**Films with (11-20) faces: mean nearest-neighbour distance and work function**

For 8 films with (11-20) faces, the mean nearest-neighbour distance and work function were calculated with PBEsol using VASP 6.6.1, and the results are given below.

```
crystal,crystal structure,film,mean nearest-neighbour distance (Å),work function (eV)
AuSn(11-20),NiAs type,4.3 Å,2.732,4.1
BaSrLa2(11-20),–,"8 Å, Ba at the surface",3.586,2.5
NiPd(11-20),R-3m,5.3 Å,2.459,4.8
TaSi2(11-20),P6_222,8.7 Å,2.536,4.2
VCoNiSi3(11-20),R3m,7.6 Å,2.275,4.7
Li(11-20),R-3m,6.1 Å,2.964,3.0
AlAs(11-20),NiAs type,3.7 Å,2.584,5.6
Sb(11-20),–,"11 Å, Sb at the surface",2.840,4.4
```

BaSrLa2(11-20) had the largest mean nearest-neighbour distance in the table (3.586 Å), and VCoNiSi3(11-20) had the smallest mean nearest-neighbour distance (2.275 Å). Crystals with a larger work function mostly had a smaller mean nearest-neighbour distance. AlAs(11-20) was an exception when compared with VCoNiSi3(11-20). Its work function was larger, 5.6 eV against 4.7 eV, and yet its mean nearest-neighbour distance was larger, 2.584 Å against 2.275 Å.